# Summary of change in volume per atom and distance to the site's neighbours in point defects in crystals that contain zirconium

For 9 point defects in crystals that contain zirconium, we calculated the change in volume per atom and distance to the site's neighbours with PBEsol, using Quantum ESPRESSO 7.5, and collect the results here.

| crystal | crystal structure | defect | change in volume (%) | mean distance to neighbours (Å) |
|---|---|---|---|---|
| ZrHf2TiO8 | I-4 | Si-doped, cell of 48 atoms | −1.33 | 1.6923 |
| Zr2HfTiO8 | Pm | Cl-doped, cell of 24 atoms | −0.98 | 2.5390 |
| ZrTaAlC | P-6m2 | 25% Hf | −0.57 | 2.2327 |
| ZrTiN2 | R-3m | 25% Hf | −0.41 | 2.2100 |
| Sr2ZrTiO6 | I4/m | 25% La | 0.37 | 2.8037 |
| ZrVCoSi2 | I-4m2 | 10% Ge | 0.61 | 2.3944 |
| ZrWN2 | P-6m2 | 25% Sn | 1.44 | 2.0979 |
| ZrCo2 | cubic Laves | Ir-doped, cell of 24 atoms | 1.59 | 2.4723 |
| ZrN | rock salt | 12.5% B | 2.45 | 2.3051 |

For these crystals, knowing the distance to the site's neighbours says little about the change in volume per atom. The largest change in volume per atom in the table belongs to ZrN with 12.5% B (2.45 %), the smallest to Si-doped ZrHf2TiO8 (−1.33 %). Taken as a group, the 4 crystals that contain titanium have a mean change in volume per atom of −0.59 %, while the others have one of 1.10 %.